The table below gives the band gap and ionisation energy of 9 films with (100) faces that contain germanium. All values were calculated with PBEsol in GPAW.

| crystal | crystal structure | film | band gap (eV) | ionisation energy (eV) |
|---|---|---|---|---|
| Si2Ge3Sn(100) | Pmn2_1 | 6.1 Å, H-capped | 1.36 | 4.71 |
| Si2Ge(100) | C2/m | 17.5 Å, H-capped | 0.67 | 4.48 |
| ZrGeO4(100) | C2/m | 11.2 Å | 3.40 | 6.80 |
| Si3GeC2(100) | Imm2 | 6.2 Å | 0.40 | 5.18 |
| Ge(100) | P4_32_12 | 11.9 Å, H-capped | 0.93 | 4.92 |
| Si3GeSn2(100) | Imm2 | 6.1 Å, H-capped | 1.02 | 4.62 |
| GeO2(100) | P4_2/mnm | 11.1 Å | 1.98 | 8.38 |
| Zn2GeSn2O8(100) | C2/m | 15.6 Å | 1.81 | 7.31 |
| K3AuGe4(100) | Pmmn | 16.4 Å | 0.21 | 3.06 |

The band gap ranges from 0.21 eV for K3AuGe4(100) to 3.40 eV for ZrGeO4(100). If one sorts the crystals by ionisation energy, the band gap mostly increases along with it: a higher ionisation energy tends to come with a larger band gap. The tendency does not hold for Si3GeC2(100) and Si3GeSn2(100). With 5.18 eV against 4.62 eV, Si3GeC2(100) has the higher ionisation energy, but with 0.40 eV against 1.02 eV, its band gap is smaller. If we separate the 3 crystals that contain oxygen from the rest, their mean band gap is 2.40 eV, against 0.77 eV for the rest.